Listed are 9 crystals that contain tantalum with their maximum lasting d-shell moment, quasiparticle mass enhancement and maximum instantaneous d-shell moment, as calculated with PBEsol+DMFT in w2dynamics. The calculations use structures relaxed with r2SCAN. DMFT describes the paramagnet at 600 K.

| crystal | structure | max. lasting moment of a d shell (μB) | mass enhancement | max. instantaneous moment of a d shell (μB) |
|---|---|---|---|---|
| Ta3Ru | P4/mmm | 0.06 | 1.04 | 1.5 |
| Zr2Ta2VN5 | P-6m2 | 0.13 | 1.04 | 1.7 |
| TaNb2Ge6 | C222 | 0.08 | 1.05 | 1.7 |
| TiTa | WC type | 0.19 | 1.13 | 1.6 |
| TiTaCN | Pmm2 | 0.17 | 1.11 | 1.5 |
| TiTa | P-3m1 | 0.19 | 1.12 | 1.7 |
| Ta2NbVN4 | Pmm2 | 0.08 | 1.12 | 1.7 |
| TiTaNbRu3 | P4mm | 0.15 | 1.15 | 1.7 |
| TaNb3B4 | Pm-3m | 0.00 | 1.04 | 1.6 |

The mean quasiparticle mass enhancement is 1.13 for the 4 crystals that contain titanium and 1.06 for the remainder. Where the maximum lasting d-shell moment is larger, the quasiparticle mass enhancement is mostly larger as well. The trend does not hold for TiTa (P-3m1) and TiTaNbRu3. With 0.19 μB against 0.15 μB, the maximum lasting d-shell moment of TiTa (P-3m1) is larger, while its quasiparticle mass enhancement, 1.12 against 1.15, is smaller.